Computed density of states near the Fermi level and work function for a set of films with (001) faces that contain carbon

The following table reports calculated density of states near the Fermi level and work function for 6 films with (001) faces that contain carbon. The calculations were made with LDA, and VASP 6.6.1 was used throughout. All structures used here were first relaxed with PBEsol.

```
crystal       crystal structure                    film  DOS within 0.2 eV of the Fermi level (states/eV per atom)  work function (eV)
ZrC(001)              rock salt                  14.0 Å                                                       0.17                 4.3
HfC(001)              rock salt                  11.5 Å                                                       0.15                 4.5
TiC(001)              rock salt                   8.6 Å                                                       0.18                 4.8
TaNb2C3(001)             I4/mmm                  13.4 Å                                                       0.32                 3.9
Ti4Si3C(001)                  –  10 Å, C at the surface                                                       0.76                 3.4
TiTa2C3(001)             I4/mmm                  13.2 Å                                                       0.33                 3.9
```

The largest work function in the table belongs to TiC(001) (4.8 eV). The smallest is that of Ti4Si3C(001) (3.4 eV). Taken as a whole, the table shows a smaller work function for crystals whose density of states near the Fermi level is higher. The tendency does not hold for TiC(001) and ZrC(001). With a density of states near the Fermi level of 0.18 states/eV per atom, TiC(001) lies above ZrC(001) at 0.17 states/eV per atom, yet the work function of TiC(001) is larger, with 4.8 eV against 4.3 eV.